This table brings together the elastic constant C11, elastic constant C12, density and elastic constant C44 of 15 crystals of four elements. The numbers come from calculations with MACE-MPA-0+D3(BJ) in MACE.

```
crystal      structure  C11 (GPa)  C12 (GPa)  density (g/cm³)  C44 (GPa)
Mg2In2Te2S3      P-3m1         64      27.67             4.49       10.8
Cr2SiGeTe6          R3         93      31.48             6.01       12.4
AlGaInSb3         P3m1         87      35.86             5.21       18.7
MgZnCd2Se4        P3m1         69      41.26             4.91       11.3
ScGaIn2As4        P3m1         79      46.95             4.90        8.9
CuSiPS             R3m        127      72.74             3.72       27.6
Sr2TiPbO6        Fm-3m        268      81.12             6.42       61.2
RbLiTa2O6        Fm-3m        407      81.49             7.15       91.4
Ba2TiPbO6       P4/mmm        249      87.23             7.22       74.1
BaCaSn2O6       P4/mmm        280      89.27             6.15       71.2
YGaPbO4           I4mm        232      92.20             7.88       80.6
Lu2YGaO6         P-6m2        251     141.61             7.50       72.9
LaAl2GaO6           R3        344     144.01             5.68       67.4
ZrHfGe2O8          I-4        400     152.69             7.12       77.6
Al2GaInO6        P-6m2        260     264.83             5.04       78.4
```

RbLiTa2O6 stands out with the highest elastic constant C44 in the table (91.4 GPa), and ScGaIn2As4 has the lowest elastic constant C44 (8.9 GPa). The elastic constant C12 and the elastic constant C44 follow each other fairly well. A higher elastic constant C12 usually means a higher elastic constant C44. Compare LaAl2GaO6 with RbLiTa2O6: the elastic constant C12 is higher for LaAl2GaO6 (144.01 GPa against 81.49 GPa), while the elastic constant C44 is lower (67.4 GPa against 91.4 GPa). ScGaIn2As4 does not follow the tendency either. Its elastic constant C12 of 46.95 GPa is higher than the 31.48 GPa of Cr2SiGeTe6, while its elastic constant C44 of 8.9 GPa is lower than that of Cr2SiGeTe6, which is 12.4 GPa. For the 9 entries that contain oxygen, the mean elastic constant C44 comes to 75.0 GPa, while the remaining crystals average 15.0 GPa.